Defect formation energy and maximum gap near the Fermi level of lithium interstitials in crystals that contain oxygen

Calculated values of defect formation energy and maximum gap near the Fermi level are given below for 9 lithium interstitials in crystals that contain oxygen. All were obtained with PBEsol using Quantum ESPRESSO.

```
crystal    crystal structure                             defect  defect formation energy (eV)  max. gap near the Fermi level (eV)
MgZn3O4                   Pm  Li interstitial, cell of 33 atoms                         -0.01                               1.189
Li7SbO6                   R3  Li interstitial, cell of 29 atoms                         -0.25                               2.922
LiNbO3                   R3c  Li interstitial, cell of 41 atoms                         -0.68                               2.943
Al2GaInO6                 R3  Li interstitial, cell of 41 atoms                          0.82                               2.945
CsYO2               P6_3/mmc  Li interstitial, cell of 33 atoms                          1.27                               2.961
TiZnO3                   R-3  Li interstitial, cell of 41 atoms                         -0.28                               2.982
YNbO4                   P2/c  Li interstitial, cell of 25 atoms                          0.51                               3.598
Mg2SiO4                 Imma  Li interstitial, cell of 29 atoms                          2.60                               4.716
SiO2                P4_2/mnm  Li interstitial, cell of 25 atoms                          4.75                               5.445
```

The defect formation energy ranges from -0.68 eV for the Li interstitial in LiNbO3 to 4.75 eV for the Li interstitial in SiO2. Where the maximum gap near the Fermi level is larger, the defect formation energy is, as a rule, higher too. Against this trend, the defect formation energy of the Li interstitial in LiNbO3 (-0.68 eV) is lower than that of the Li interstitial in MgZn3O4 (-0.01 eV), even though the maximum gap near the Fermi level of the Li interstitial in LiNbO3 (2.943 eV) is larger than that of the Li interstitial in MgZn3O4 (1.189 eV). A further exception is given by the Li interstitial in TiZnO3 and the Li interstitial in Al2GaInO6. The maximum gap near the Fermi level of the Li interstitial in TiZnO3 (2.982 eV) is larger than that of the Li interstitial in Al2GaInO6 (2.945 eV), yet the defect formation energy of the Li interstitial in TiZnO3 (-0.28 eV) is lower than that of the Li interstitial in Al2GaInO6 (0.82 eV).

Defect energies are given for neutral defects, with atoms exchanged with the pure elements.